**Table of band gaps for crystals that contain bismuth**

This table covers 13 crystals that contain bismuth. Their band gaps were calculated with HSEsol using VASP 6.6.1. The crystal structures had been relaxed with PBEsol before these calculations. Only the formula is needed for the mean atomic mass, which is therefore not a result of the calculations.

```
crystal	band gap (eV)	mean atomic mass (u)
Sn3Bi2 (Pn-3m)	0.0	155
Bi2Te3 (C2/c)	0.4	160
Ca3BiP (Pm-3m)	0.6	72
Al2BiSb (R3m)	1.0	96
Ag5BiS4 (Cmc2_1)	1.0	88
BiCl3 (ReO3 type)	1.5	79
LaIn2BiO6 (P-3m1)	2.5	67
Li2NbBiO6 (R3)	2.9	41
Li4TaNb2BiO12 (R3)	3.3	40
BiVO4 (I4_1/amd)	3.6	54
YV2BiO8 (I-4m2)	3.9	44
LiScNbBiO6 (Pm)	4.3	45
BaBiClO2 (Cmcm)	4.3	83
```

Among the 7 crystals that contain oxygen, the band gap averages 3.5 eV. The remaining crystals average 0.8 eV. Crystals with a higher mean atomic mass tend to have a smaller band gap. BaBiClO2 runs against this tendency: its mean atomic mass of 83 u is higher than that of Li2NbBiO6 (41 u), yet its band gap, 4.3 eV, is larger than the 2.9 eV of Li2NbBiO6. Another exception is formed by LiScNbBiO6 and Li4TaNb2BiO12, since LiScNbBiO6 combines the higher mean atomic mass (45 u, versus 40 u for Li4TaNb2BiO12) with a band gap that is larger (4.3 eV, versus 3.3 eV).